Calculations with PW91 in GPAW give the degree of spin polarisation near the Fermi level, maximum atomic spin moment and density of states near the Fermi level of the 9 crystals that contain iron shown in the table. Structures had previously been relaxed with PBE.

<table>
<tr><th>crystal</th><th>degree of spin polarisation (%)</th><th>max. spin moment of an atom (μB)</th><th>DOS within 0.2 eV of the Fermi level (states/eV per atom)</th></tr>
<tr><td>Fe7Pt (Cmmm)</td><td>5</td><td>2.65</td><td>0.927</td></tr>
<tr><td>FeCo2 (I4/mmm)</td><td>51</td><td>2.56</td><td>0.793</td></tr>
<tr><td>BiFeO3 (R3c)</td><td>58</td><td>3.13</td><td>0.638</td></tr>
<tr><td>MnFe2Ni3 (P2/m)</td><td>25</td><td>3.09</td><td>0.778</td></tr>
<tr><td>FePt2 (I4/mmm)</td><td>31</td><td>2.97</td><td>0.708</td></tr>
<tr><td>FeCo3Ni3Pt (P4mm)</td><td>65</td><td>2.76</td><td>1.035</td></tr>
<tr><td>LaFeSi (I4_1md)</td><td>42</td><td>1.68</td><td>1.236</td></tr>
<tr><td>Fe4Co3Pt (Cmmm)</td><td>69</td><td>2.80</td><td>0.984</td></tr>
<tr><td>Fe2NiPt (P3m1)</td><td>64</td><td>2.76</td><td>1.010</td></tr>
</table>

The density of states near the Fermi level broadly runs against the maximum atomic spin moment: crystals whose maximum atomic spin moment is larger mostly have a lower density of states near the Fermi level. FeCo3Ni3Pt departs from this: its maximum atomic spin moment is larger than that of FeCo2 (2.76 μB against 2.56 μB), yet its density of states near the Fermi level is higher (1.035 states/eV per atom against 0.793 states/eV per atom). BiFeO3 has the lowest density of states near the Fermi level (0.638 states/eV per atom), and LaFeSi the highest (1.236 states/eV per atom).